Calculated distance to the site's neighbours and change in volume per atom for point defects in crystals that contain silicon

For 6 point defects in crystals that contain silicon we calculated distance to the site's neighbours and change in volume per atom with SOGGA, using VASP, and collected the results in the table.

| crystal | crystal structure | defect | mean distance to neighbours (Å) | change in volume (%) |
|---|---|---|---|---|
| Si | diamond | Te-doped, cell of 54 atoms | 2.634 | 0.739 |
| CoSi | P2_13 | 12.5% Be | 2.488 | −1.471 |
| Mn3Si | Fm-3m | 16.7% Co | 2.399 | −0.964 |
| HfSiO4 | I4_1/amd | Ru-doped, cell of 48 atoms | 2.202 | −0.411 |
| SiB3 | Imma | Bi-doped, cell of 64 atoms | 2.196 | 2.075 |
| Si3N4 | P31c | Se-doped, cell of 28 atoms | 1.956 | 2.878 |

No crystal here exceeds the change in volume per atom of Se-doped Si3N4, which is 2.878 %, and none falls below that of CoSi with 12.5% Be, which is −1.471 %. The change in volume per atom and the distance to the site's neighbours tend to move in opposite directions: a larger change in volume per atom usually comes with a smaller distance to the site's neighbours. Te-doped Si and Mn3Si with 16.7% Co go against this. The change in volume per atom is 0.739 % for Te-doped Si and −0.964 % for Mn3Si with 16.7% Co, while the distance to the site's neighbours is 2.634 Å for Te-doped Si and 2.399 Å for Mn3Si with 16.7% Co, so Te-doped Si has the larger distance to the site's neighbours despite its larger change in volume per atom.